For 14 crystals that contain phosphorus, the table gives the density and volume per atom as calculated with PBE in the unnamed plane-wave code. The mean atomic mass follows from the formula alone and was not calculated.

```
crystal,structure,mean atomic mass (u),density (g/cm³),volume per atom (Å³)
BiP,P4/mmm,119.98,7.4,26.89
BiSbP2,P6/mmm,98.17,6.6,24.53
GaIn3P2,P4/mmm,79.36,5.0,26.10
InP,Cm,72.90,4.6,26.46
Rb2Zn2P,P-3m1,66.53,3.0,36.39
ZnSnP2,chalcopyrite,61.51,4.4,23.24
Ga3P2,P-3m1,54.22,4.5,19.91
NbMnP2,P6_3/mmc,52.45,6.2,14.10
GaP,P-3m1,50.35,4.2,19.97
LiGe2P3,P-4m2,40.85,4.1,16.48
Al3Ga2P5,I-4m2,37.53,3.0,20.88
Al2GaP3,I-4m2,36.10,2.9,20.88
AlP2,P6_3mc,29.64,3.0,16.19
Li2P,P-6m2,14.95,1.3,18.49
```

The density ranges from 1.3 g/cm³ for Li2P to 7.4 g/cm³ for BiP. Where the mean atomic mass is higher, the density is usually higher too. Compare Rb2Zn2P and NbMnP2: the mean atomic mass of Rb2Zn2P is higher (66.53 u against 52.45 u), but its density is lower (3.0 g/cm³ against 6.2 g/cm³). The lower density of Rb2Zn2P comes from its larger volume per atom: 36.39 Å³, against 14.10 Å³ for NbMnP2. This outweighs its heavier atoms. Mean density: 3.0 g/cm³ for the 3 crystals that contain aluminium, 4.7 g/cm³ for the others.